The workflow computed minimum optical phonon frequency, density, volume per atom and maximum zone-centre phonon frequency without LO shift for 7 crystals of three elements. It used r2SCAN as the method and VASP as the program. The results are collected in the following table.

| crystal | structure | min. optical phonon at Γ (cm⁻¹) | density (g/cm³) | volume per atom (Å³) | max. phonon at Γ, no LO shift (cm⁻¹) |
|---|---|---|---|---|---|
| NiRuSi2 | P4/mmm | 124 | 7.7 | 11.705 | 455 |
| PbTiO3 | P4mm | 97 | 7.8 | 12.873 | 710 |
| KNiF3 | cubic perovskite | 140 | 4.0 | 12.876 | 444 |
| Al2RhIr | P4/mmm | 127 | 10.9 | 13.332 | 431 |
| ThFe2Si2 | I4/mmm | 131 | 8.5 | 15.553 | 424 |
| Ga3SbAs2 | P3m1 | 49 | 5.4 | 24.780 | 261 |
| Ga4BiAs3 | Pmm2 | 46 | 6.0 | 24.833 | 262 |

Crystals with a higher maximum zone-centre phonon frequency without LO shift mostly have a smaller volume per atom. PbTiO3 and NiRuSi2 are an example of an exception. Although the maximum zone-centre phonon frequency without LO shift of PbTiO3 is higher, at 710 cm⁻¹ against 455 cm⁻¹, its volume per atom is larger, at 12.873 Å³ against 11.705 Å³.